Computed static permittivity and elastic constant C11 of crystals that contain sulfur

Using PBEsol in VASP, we computed the static permittivity and elastic constant C11 of 16 crystals that contain sulfur. The table summarizes these results.

```
crystal     structure  static relative permittivity  C11 (GPa)
YPS4              I-4                         13.72       67.7
ZnIn2S4         P-42m                         10.21       60.7
SiS2           P3_221                          9.30       47.4
Zn2AlAgS4       I-42m                          8.87      100.3
BaCa2S3         P-3m1                         13.06       94.3
Na2SnAs2S6        P-3                         15.08       77.0
MgCdSeS           R3m                          8.37      127.9
MgZn2S3          P3m1                          8.31      115.1
Ga2TeS2        I4_1md                          9.62       58.6
Zn2BeSeS2       I-4m2                          9.06      138.1
MgCd3SeS3         R3m                          9.07       85.8
CdSO4             I-4                          5.41       19.5
Mg2TeS           P3m1                          8.05       65.0
ZnAl2S4        spinel                         11.04      130.8
ZnGa2S4           I-4                          9.33       71.0
Be3CdSe3S         R3m                          8.96      124.1
```

No systematic dependence of the elastic constant C11 on the static permittivity appears in these data. For the 4 crystals that contain cadmium, the static permittivity averages 7.95. For the others, it averages 10.47.

These calculations do not show whether all of these crystals can be made. Some exist only on paper.